## A comparison of longitudinal speed of sound, Poisson's ratio and formation energy in crystals that contain tellurium

The table below lists the longitudinal speed of sound, Poisson's ratio and formation energy of 6 crystals that contain tellurium. All values were calculated with LDA in SIESTA.

```
crystal      structure  longitudinal speed of sound (km/s)  Poisson's ratio  formation energy (eV/atom)
ZnHgTeSe          P3m1                               3.205           0.3835                     -0.2127
CdHg3Te4         P-43m                               3.027           0.3747                     -0.1154
AlCdAgHgTe4        I-4                               3.402           0.3645                     -0.2284
Zn3CdTe4         P-43m                               3.740           0.3382                     -0.2358
Zn3Te2Se          Imm2                               3.942           0.3131                     -0.3222
Ca3SnTe4         Pm-3m                               4.000           0.2591                     -1.3878
```

There is a general tendency for the formation energy and the Poisson's ratio to rise together, so a higher formation energy usually comes with a higher Poisson's ratio. CdHg3Te4 and ZnHgTeSe go against this tendency. CdHg3Te4 has the higher formation energy of the two (-0.1154 eV/atom against -0.2127 eV/atom), but its Poisson's ratio (0.3747) is lower than that of ZnHgTeSe (0.3835). Looking at the Poisson's ratio, the two ends of the range are ZnHgTeSe with 0.3835 and Ca3SnTe4 with 0.2591.